## The density and lattice parameter a of crystals of space group Pm-3m

The table below lists the density and lattice parameter a of 6 crystals of space group Pm-3m, as calculated with revPBE+D3(BJ) in VASP 6.6.1. The mean atomic mass follows from the formula of each crystal and is not among the calculated results.

| crystal | density (g/cm³) | mean atomic mass (u) | a (Å) |
|---|---|---|---|
| Hf | 12.51 | 178 | 2.872 |
| Pd3PbC | 11.93 | 108 | 4.216 |
| Sb | 7.17 | 122 | 3.044 |
| As | 6.51 | 75 | 2.673 |
| Ga | 6.15 | 70 | 2.660 |
| Ca | 1.69 | 40 | 3.405 |

Knowing the density of a crystal in this table tells us little about its lattice parameter a. No crystal in the table exceeds Pd3PbC in lattice parameter a, which reaches 4.216 Å there, and none falls below Ga, at 2.660 Å.